Below are calculated values of the effective electron mass and minimum direct gap for 8 crystals that contain lead, obtained with PBE in FLEUR MaX-R8.1. We took structures that had already been relaxed with r2SCAN. The mean atomic mass listed in the table is taken from the formula rather than from the calculations. Some of these crystals exist only on paper, and calculations like these do not show which of them can be made.

```
crystal,electron mass (mₑ),mean atomic mass (u),minimum direct gap (eV)
HfAl2PbO6 (P4/mmm),0.50,54,3.1
Sr2ZrPbO6 (Fm-3m),0.38,57,2.8
Ba2TiPbO6 (Fm-3m),0.37,63,1.6
CaMoPb2O6 (Fm-3m),0.70,65,1.8
HfPbO3 (cubic perovskite),0.27,87,2.5
PbClF (P4/nmm),0.44,87,3.5
MgPb2SeS2 (I4/mmm),0.25,97,1.3
PbS (rock salt),0.15,120,0.4
```

- There is a general tendency for the effective electron mass to be larger where the minimum direct gap is larger.
- Sr2ZrPbO6 and CaMoPb2O6 go against this tendency: with a minimum direct gap of 2.8 eV, Sr2ZrPbO6 exceeds CaMoPb2O6 (1.8 eV) in this respect, yet its effective electron mass, 0.38 mₑ, is smaller than that of CaMoPb2O6, 0.70 mₑ.
- Of all the crystals listed, PbClF has the largest minimum direct gap (3.5 eV) and PbS the smallest (0.4 eV).